We calculated the ionisation energy, mean nearest-neighbour distance and electron affinity for 10 films that contain lutetium and collected the results in the table below. The method was PBEsol, and the program was GPAW.

```
crystal         crystal structure    film  ionisation energy (eV)  mean nearest-neighbour distance (Å)  electron affinity (eV)
Lu2Si2O7(110)                C2/m  10.6 Å                    6.65                                 1.74                     2.6
LuVO4(001)                 I4_1/a  11.0 Å                    7.39                                 1.81                     4.9
LuCuIN(11-20)                P3m1   3.7 Å                    4.30                                 2.03                     2.5
LuYO3(11-20)             P6_3/mmc   3.6 Å                    5.19                                 2.09                     2.1
LuF3(11-20)                 P-3m1   5.8 Å                    7.52                                 2.14                     1.7
Lu2O3(0001)                 P-3m1  11.4 Å                    6.47                                 2.22                     2.9
Lu2S3(0001)                  R-3c   6.0 Å                    4.73                                 2.50                     3.1
Li2LuBiS4(010)               C2/m   9.6 Å                    4.99                                 2.53                     3.9
LuAuSn(110)          half-Heusler   4.6 Å                    3.89                                 2.75                     3.7
CsLuS2(11-20)                R-3m   5.9 Å                    3.89                                 2.80                     2.1
```

Of all the crystals, CsLuS2(11-20) had the largest mean nearest-neighbour distance (2.80 Å), while Lu2Si2O7(110) had the smallest (1.74 Å). Next we compared the ionisation energy with the mean nearest-neighbour distance. Crystals with a higher ionisation energy mostly had a smaller mean nearest-neighbour distance, though not in every case. The trend did not hold for every pair. Lu2O3(0001) had the higher ionisation energy (6.47 eV against 4.30 eV), yet its mean nearest-neighbour distance (2.22 Å) was larger than that of LuCuIN(11-20) (2.03 Å).